Work function and net spin moment per atom for a set of films that contain iron

The table below lists the calculated work function and net spin moment per atom of 13 films that contain iron. All values were obtained with PBEsol in GPAW.

| crystal | crystal structure | film | work function (eV) | net moment per atom (μB) |
|---|---|---|---|---|
| Fe5Ru2(110) | – | 14 Å, Ru at the surface | 5.307 | 1.62 |
| CaFe2AsP(100) | I4mm | 3.9 Å | 4.007 | 0.66 |
| Fe2NiRu(110) | P4/mmm | 6.3 Å | 5.084 | 1.38 |
| Fe2C(001) | Pnnm | 7.0 Å | 4.624 | 1.15 |
| Fe2NiSi(110) | F-43m | 7.9 Å | 4.894 | 1.18 |
| MnAl2Fe(110) | P4/mmm | 4.0 Å | 4.607 | 1.20 |
| Fe3TeSe2(10-10) | – | 10 Å, Te at the surface | 4.609 | 0.93 |
| GaFe3(0001) | P6_3/mmc | 6.2 Å | 5.002 | 1.69 |
| MnFe2Ni3(001) | P2/m | 6.1 Å | 5.031 | 1.69 |
| CeFeSi(100) | P4/nmm | 8.0 Å | 3.322 | 0.00 |
| SrFePdGe2(100) | I-4m2 | 8.5 Å | 3.879 | 0.35 |
| CrFeAs(100) | P4/nmm | 3.6 Å | 4.675 | 0.95 |
| FeNiF4(010) | Cmmm | 10.1 Å | 5.334 | 1.00 |

The net spin moment per atom and the work function tend to rise together: a larger net spin moment per atom usually comes with a larger work function. Against this trend, GaFe3(0001) has a larger net spin moment per atom than FeNiF4(010) (1.69 μB versus 1.00 μB), and still the work function of GaFe3(0001) is smaller: 5.002 eV against 5.334 eV. The mean work function is 4.448 eV for the crystals outside the group of 4 that contain nickel, and 5.086 eV within that group. The largest work function in the table belongs to FeNiF4(010), at 5.334 eV, and the smallest to CeFeSi(100), at 3.322 eV.